The following table contains calculated values of lattice parameter b and minimum direct gap for 14 crystals of space group P2_1/c that contain oxygen. The calculations were carried out in GPAW 26.7.0 with PBE.

| crystal | b (Å) | minimum direct gap (eV) |
|---|---|---|
| Sr2ZrHfO6 | 5.816 | 3.9 |
| ZrO2 | 5.230 | 3.7 |
| ZrHfO4 | 4.887 | 3.7 |
| GeSe2O6 | 6.969 | 3.7 |
| Sr2ZnWO6 | 5.677 | 3.2 |
| TiO2 | 4.910 | 2.4 |
| HfSnO4 | 4.847 | 2.4 |
| ScNbO4 | 5.054 | 2.4 |
| YNbO4 | 4.991 | 2.2 |
| TaNO | 5.067 | 2.2 |
| SnSiO4 | 4.595 | 1.9 |
| NbNO | 5.047 | 1.8 |
| Sn2O3 | 5.456 | 1.5 |
| Pb2O3 | 5.741 | 1.2 |

The largest minimum direct gap in the table is found for Sr2ZrHfO6 (3.9 eV), and the smallest minimum direct gap for Pb2O3 (1.2 eV). From these values, no clear connection between lattice parameter b and minimum direct gap can be drawn.